**Work function, maximum atomic spin moment and density of states near the Fermi level of films that contain iron**

This table gives 8 films that contain iron with their work function, maximum atomic spin moment and density of states near the Fermi level, calculated in SIESTA with LDA. Structures were relaxed beforehand with PBE.

```
crystal         crystal structure   film  work function (eV)  max. spin moment of an atom (μB)  DOS within 0.2 eV of the Fermi level (states/eV per atom)
FeTe(10-10)             NiAs type  7.1 Å                 4.7                             2.200                                                       1.47
Fe2Ni3(001)                  Immm  6.3 Å                 4.6                             2.688                                                       1.20
FeCoNi2B2(110)               Fmm2  7.3 Å                 4.7                             2.724                                                       0.94
Fe2CoNi(010)                   Cm  5.0 Å                 4.2                             2.966                                                       1.20
FeNi(10-10)                  R-3m  5.1 Å                 4.6                             2.993                                                       1.15
Fe3Ni2Pt(100)                Cmmm  3.7 Å                 4.7                             3.038                                                       1.05
MnFeNi2(100)                I-4m2  7.1 Å                 4.2                             3.929                                                       1.12
MnFeTe2(10-10)              P-3m1  3.6 Å                 4.7                             3.967                                                       1.33
```

Here maximum atomic spin moment says little about density of states near the Fermi level. Fe2Ni3(001) and FeCoNi2B2(110) have nearly equal maximum atomic spin moment (2.688 μB, 2.724 μB) but clearly different density of states near the Fermi level (1.20 states/eV per atom, 0.94 states/eV per atom). MnFeTe2(10-10) has the largest maximum atomic spin moment at 3.967 μB. FeTe(10-10) has the smallest maximum atomic spin moment at 2.200 μB.